The table below lists the density, mean nearest-neighbour distance and band gap of 9 crystals that contain oxygen, calculated with TPSS in VASP. It should be added that the mean atomic mass follows from the formula alone and is not an outcome of the calculations.

| crystal | density (g/cm³) | mean nearest-neighbour distance (Å) | band gap (eV) | mean atomic mass (u) |
|---|---|---|---|---|
| BaSrTa2O6 (P4/mmm) | 8.356 | 2.201 | 0.00 | 68 |
| SnO2 (rutile) | 6.743 | 2.078 | 0.97 | 50 |
| Ba2NbAlO6 (Pmm2) | 6.221 | 2.151 | 0.26 | 49 |
| HfTiGe2O6 (Fm-3m) | 6.210 | 2.118 | 1.77 | 47 |
| LaTiAlSnO6 (F-43m) | 6.202 | 2.071 | 1.97 | 43 |
| In4CO4 (Cmc2_1) | 5.157 | 2.108 | 1.13 | 59 |
| MgGeO3 (Cmcm) | 5.122 | 1.954 | 2.60 | 29 |
| GdB3O6 (C2/c) | 4.772 | 1.476 | 3.55 | 29 |
| HfSiO4 (Imm2) | 3.139 | 1.705 | 5.13 | 45 |

With a band gap of 5.13 eV, HfSiO4 stands at the top of the set. BaSrTa2O6 stands at the bottom, with 0.00 eV. For most pairs of crystals in the table, the one with the higher density has the smaller band gap. One departure from the trend concerns SnO2 and Ba2NbAlO6. With 6.743 g/cm³ against 6.221 g/cm³, SnO2 has the higher density, but its band gap (0.97 eV) is larger than that of Ba2NbAlO6 (0.26 eV). Calculations of this kind do not establish whether all of these crystals can be made, and some of them exist only on paper.